# Results for point defects in crystals that contain sulfur: maximum gap near the Fermi level and defect formation energy

VASP 6.6.1 was used to calculate maximum gap near the Fermi level and defect formation energy at the PBEsol level for 8 point defects in crystals that contain sulfur, and the table reports the values obtained.

| crystal | crystal structure | defect | max. gap near the Fermi level (eV) | defect formation energy (eV) |
|---|---|---|---|---|
| ZnCd2Te2S | P3m1 | Cd-on-Zn antisite, cell of 24 atoms | 0.2 | 0.119 |
| Zn3Hg2Se3S2 | R3m | Se vacancy (next to 1 Hg and 3 Zn), cell of 29 atoms | 0.2 | 2.271 |
| SbAsTe2S | – | S-on-As antisite, sheet, cell of 35 atoms | 0.6 | 0.951 |
| Ga6Te2Se3S | – | Se vacancy (site 2 of 2), sheet, cell of 35 atoms | 0.7 | 2.910 |
| Cd2SeS | P3m1 | Se vacancy (site 1 of 2), cell of 31 atoms | 1.0 | 2.597 |
| Zn2Cd2SeS3 | P3m1 | Se vacancy (next to 4 Cd), cell of 47 atoms | 1.1 | 1.708 |
| Zn2SeS | P3m1 | Zn vacancy (site 1 of 6), cell of 35 atoms | 1.3 | 3.011 |
| NaYbS2 | R-3m | Xe interstitial, cell of 29 atoms | 1.9 | 5.380 |

Mean maximum gap near the Fermi level: 0.5 eV for the 3 crystals that contain tellurium, 1.1 eV for the remaining crystals. Crystals with a higher defect formation energy mostly have a larger maximum gap near the Fermi level as well. Compare the Se vacancy in Ga6Te2Se3S (defect formation energy 2.910 eV, maximum gap near the Fermi level 0.7 eV) with the Se vacancy in Zn2Cd2SeS3 (defect formation energy 1.708 eV, maximum gap near the Fermi level 1.1 eV). Here the crystal with the higher defect formation energy has the smaller maximum gap near the Fermi level. The defects are neutral. Their energies refer to atoms exchanged with the pure elements.